Yttrium-doped crystals that contain oxygen: calculated change in volume per atom, maximum gap near the Fermi level and distance to the site's neighbours

Calculations with PBEsol in VASP were carried out for 11 yttrium-doped crystals that contain oxygen, and the resulting change in volume per atom, maximum gap near the Fermi level and distance to the site's neighbours are collected below.

| crystal | crystal structure | defect | change in volume (%) | max. gap near the Fermi level (eV) | mean distance to neighbours (Å) |
|---|---|---|---|---|---|
| LaB3O6 | C2/c | Y-doped, cell of 40 atoms | −2.029 | 5.019 | 2.52 |
| NaScSe2O6 | Pnma | Y-doped, cell of 40 atoms | 2.723 | 3.806 | 2.23 |
| KLaO2 | R-3m | Y-doped, cell of 28 atoms | −1.939 | 3.747 | 2.32 |
| Sc2TaNbO8 | P2 | Y-doped, cell of 24 atoms | 2.181 | 3.725 | 2.23 |
| La2TaNbO8 | P2 | Y-doped, cell of 24 atoms | −2.667 | 3.501 | 2.40 |
| La2AlGaO6 | I4/m | Y-doped, cell of 40 atoms | −0.807 | 3.472 | 2.67 |
| La2SO2 | P-3m1 | Y-doped, cell of 30 atoms | −1.363 | 2.951 | 2.28 |
| Ba2H3NO6 | P-62m | Y-doped, cell of 24 atoms | −9.671 | 2.949 | 2.59 |
| LaCuO2 | R-3m | Y-doped, cell of 32 atoms | −1.885 | 2.362 | 2.31 |
| MgZnO2 | P3m1 | Y-doped, cell of 36 atoms | 2.926 | 1.302 | 2.15 |
| CaHgSO | P6_3mc | Y-doped, +1.6% biaxial strain in the (0001) plane, cell of 32 atoms | 0.297 | 0.687 | 2.20 |

Values of the change in volume per atom range from −9.671 % for Y-doped Ba2H3NO6 to 2.926 % for Y-doped MgZnO2. Crystals with a larger distance to the site's neighbours tend to have a smaller change in volume per atom, though not without exceptions. The tendency does not hold for Y-doped La2AlGaO6 compared with Y-doped KLaO2. With distance to the site's neighbours values of 2.67 Å and 2.32 Å, their changes in volume per atom are −0.807 % and −1.939 %, so the change in volume per atom of Y-doped La2AlGaO6 is larger.